The volume per atom and density given here for 7 crystals of three elements are calculated values, obtained with PBE+rVV10L in VASP 6.6.1. No calculation is involved in the mean atomic mass, which is given by the formula of each crystal.

```
crystal   structure  volume per atom (Å³)  density (g/cm³)  mean atomic mass (u)
TaNb3Bi4       Pmm2                 23.09             11.6                   162
ZrHf3C4       Pm-3m                 12.60             11.1                    84
Al2NiPt      P4/mmm                 13.33              9.6                    77
Sr5AlHg4     P4/mmm                 31.22              6.7                   127
GeSn3O8        C2/m                 11.74              6.6                    46
PtSnS4         P3m1                 21.66              5.6                    74
Zr3GeO8        C2/m                 12.13              5.4                    40
```

The highest density in the table is found for TaNb3Bi4 (11.6 g/cm³), the lowest for Zr3GeO8 (5.4 g/cm³). As a rule, crystals whose density is higher also have a higher mean atomic mass. The tendency is not followed by ZrHf3C4 and Sr5AlHg4. Although the density of ZrHf3C4 is higher (11.1 g/cm³ against 6.7 g/cm³), its mean atomic mass is lower than that of Sr5AlHg4 (84 u against 127 u). Because density is determined by mean atomic mass and volume per atom, the heavier atoms of Sr5AlHg4 are outweighed by its larger volume per atom: 31.22 Å³, compared with 12.60 Å³ for ZrHf3C4. Sr5AlHg4 is therefore less dense than ZrHf3C4.